### Computed density of states near the Fermi level and formation energy for crystals that contain antimony

Calculated with LDA in CP2K, the density of states near the Fermi level and formation energy of 10 crystals that contain antimony are collected in the table below.

<table>
<tr><th>crystal</th><th>DOS within 0.2 eV of the Fermi level (states/eV per atom)</th><th>formation energy (eV/atom)</th></tr>
<tr><td>Al2InBSb4 (P3m1)</td><td>0.1</td><td>0.1526</td></tr>
<tr><td>AlGa2SbN2 (P3m1)</td><td>0.2</td><td>-0.5928</td></tr>
<tr><td>In4Sb3N (P-4m2)</td><td>0.2</td><td>0.0881</td></tr>
<tr><td>Al4SbAsN2 (P3m1)</td><td>0.2</td><td>-0.6760</td></tr>
<tr><td>SnBiSbSe4 (R3m)</td><td>0.3</td><td>-0.1275</td></tr>
<tr><td>Ga2SbAs3 (P3m1)</td><td>0.3</td><td>-0.0232</td></tr>
<tr><td>SbP2 (P2_1/m)</td><td>0.4</td><td>0.1773</td></tr>
<tr><td>CuSbTe2 (P3m1)</td><td>0.5</td><td>0.1439</td></tr>
<tr><td>GaAlSb2 (R-3m)</td><td>0.5</td><td>0.0160</td></tr>
<tr><td>SnSb2P2I2 (R3m)</td><td>0.5</td><td>-0.0567</td></tr>
</table>

For these crystals, knowing the density of states near the Fermi level says little about the formation energy. It remains open from calculations of this kind whether all these crystals can be made, since some exist only on paper.